**Effective electron mass, effective hole mass and mean nearest-neighbour distance across crystals that contain sulfur**

Below are effective electron mass, effective hole mass and mean nearest-neighbour distance of 18 crystals that contain sulfur, calculated with revTPSS using VASP.

| crystal | electron mass (mₑ) | hole mass (mₑ) | mean nearest-neighbour distance (Å) |
|---|---|---|---|
| RbNaS3 (Cmc2_1) | 0.6 | 3.008 | 2.51 |
| Sc3BePS4 (P-43m) | 1.2 | 1.135 | 2.30 |
| WS3 (P4/ncc) | 0.7 | 0.953 | 2.22 |
| Na3NbS4 (I-43m) | 1.1 | 0.843 | 2.53 |
| NaLiS2 (P6_3/mmc) | 0.4 | 0.790 | 2.44 |
| VCu3S4 (P-43m) | 1.8 | 0.736 | 2.25 |
| LaScB2S6 (R-3) | 1.0 | 0.697 | 2.01 |
| GaIn3S6 (R3) | 0.1 | 0.669 | 2.51 |
| BaS (rock salt) | 0.4 | 0.600 | 3.21 |
| Yb4S3O (Pm-3m) | 0.3 | 0.565 | 2.72 |
| SrS (rock salt) | 0.4 | 0.533 | 3.02 |
| Y2CdS4 (spinel) | 0.2 | 0.522 | 2.62 |
| CdPbSeS (R3m) | 0.2 | 0.492 | 2.84 |
| SrCaTeS (R3m) | 0.4 | 0.422 | 3.03 |
| Ga2CuPS2 (I-4m2) | 0.1 | 0.328 | 2.32 |
| Ga2CS (P3m1) | 0.4 | 0.322 | 2.07 |
| CdS (zinc blende) | 0.1 | 0.309 | 2.56 |
| GePbTeS (R3m) | 0.2 | 0.144 | 2.86 |

Crystals with a larger effective electron mass mostly have a larger effective hole mass too. One exception is Ga2CS. Its effective electron mass is larger than that of GaIn3S6 (0.4 mₑ vs 0.1 mₑ), but its effective hole mass is smaller (0.322 mₑ vs 0.669 mₑ). RbNaS3 and VCu3S4 go against the trend too. The effective electron mass is larger for VCu3S4 (1.8 mₑ against 0.6 mₑ), but the effective hole mass of VCu3S4 is smaller (0.736 mₑ against 3.008 mₑ). Split the table: the 3 crystals that contain sodium average 1.547 mₑ in effective hole mass, the others 0.562 mₑ. The largest effective hole mass belongs to RbNaS3 (3.008 mₑ) and the smallest to GePbTeS (0.144 mₑ).